For each of 9 crystals of space group P4mm that contain platinum, the table shows the lattice parameter a and maximum atomic spin moment. These are calculated values (PBE, GPAW).

| crystal | a (Å) | max. spin moment of an atom (μB) |
|---|---|---|
| Ni2PdPt | 2.7127 | 0.83 |
| Co2NiCu4Pt | 2.6282 | 1.72 |
| CoNi2Pt | 2.6343 | 1.85 |
| CoNiPdPt | 2.6950 | 1.97 |
| CrFeNiPt | 2.6219 | 2.76 |
| Fe2Co2NiPt | 2.8759 | 2.83 |
| FeNi4Pd2Pt | 3.7487 | 3.00 |
| MnFe2Ni8Pt | 3.6148 | 3.25 |
| MnFeNi9Pt | 3.5930 | 3.27 |

There is a clear tendency here. Where the maximum atomic spin moment is larger, the lattice parameter a is usually larger too. CrFeNiPt and Ni2PdPt go against this. CrFeNiPt has the larger maximum atomic spin moment (2.76 μB against 0.83 μB), yet its lattice parameter a is smaller (2.6219 Å against 2.7127 Å). Likewise, MnFeNi9Pt has a larger maximum atomic spin moment than FeNi4Pd2Pt, at 3.27 μB against 3.00 μB, and still a smaller lattice parameter a, at 3.5930 Å against 3.7487 Å.